The table lists the maximum gap near the Fermi level and maximum atomic spin moment of 10 point defects in crystals that contain aluminium. All values were calculated with PBEsol in VASP.

| crystal | crystal structure | defect | max. gap near the Fermi level (eV) | max. spin moment of an atom (μB) |
|---|---|---|---|---|
| LuAl3O6 | R3 | Lu vacancy, cell of 39 atoms | 4.89 | 0.4 |
| AlBO3 | R-3c | Ni-doped, cell of 40 atoms | 3.90 | 0.8 |
| MgAl4CdO8 | F-43m | Mg-on-Al antisite, cell of 28 atoms | 3.59 | 0.1 |
| Al3GaO6 | R3 | 8.33% Sn | 3.21 | 0.3 |
| ScAlO3 | R3m | Ti-doped, cell of 35 atoms | 3.15 | 0.8 |
| AlCl3 | – | Cl vacancy, sheet, cell of 31 atoms | 2.94 | 0.1 |
| Al5GaN6 | P31m | N vacancy (site 3 of 3), cell of 35 atoms | 2.64 | 0.2 |
| Al2GaInO6 | P-3m1 | Cd-doped, cell of 40 atoms | 2.07 | 0.2 |
| AlGa2InO6 | Cm | Ga vacancy (site 2 of 2), cell of 29 atoms | 1.99 | 0.5 |
| AlN | – | Al vacancy, sheet, cell of 31 atoms | 1.87 | 0.6 |

The maximum atomic spin moment and the maximum gap near the Fermi level showed no clear relation in this table. The 4 crystals that contain gallium had a mean maximum gap near the Fermi level of 2.48 eV, the others one of 3.39 eV. Of all entries, the Lu vacancy in LuAl3O6 had the largest maximum gap near the Fermi level, at 4.89 eV, and the Al vacancy in AlN the smallest, at 1.87 eV.